**Density and minimum direct gap for a set of crystals that contain scandium**

We calculated the density and minimum direct gap of 8 crystals that contain scandium with PBEsol. The runs were done in VASP. The table shows the results.

| crystal | structure | density (g/cm³) | minimum direct gap (eV) |
|---|---|---|---|
| Sc3Al2N5 | I4/mmm | 4.2 | 0.18 |
| Sc2GaInN4 | Cmmm | 6.1 | 0.65 |
| Y3Sc3AlN7 | Cm | 5.1 | 0.83 |
| Sc2GaN3 | P6_3/mmc | 4.5 | 1.45 |
| CsScI4 | Cmmm | 3.9 | 1.59 |
| ScHf2AgO6 | I-42m | 8.3 | 2.08 |
| LaSc3O6 | Imm2 | 5.0 | 3.57 |
| LuScAs2O8 | I-4m2 | 5.7 | 3.61 |

The largest value of the minimum direct gap is 3.61 eV, for LuScAs2O8. The smallest is 0.18 eV, for Sc3Al2N5. No clear tendency connects the minimum direct gap with the density in these crystals.

Whether all of these crystals can be made is not settled by these calculations. Some are only on paper.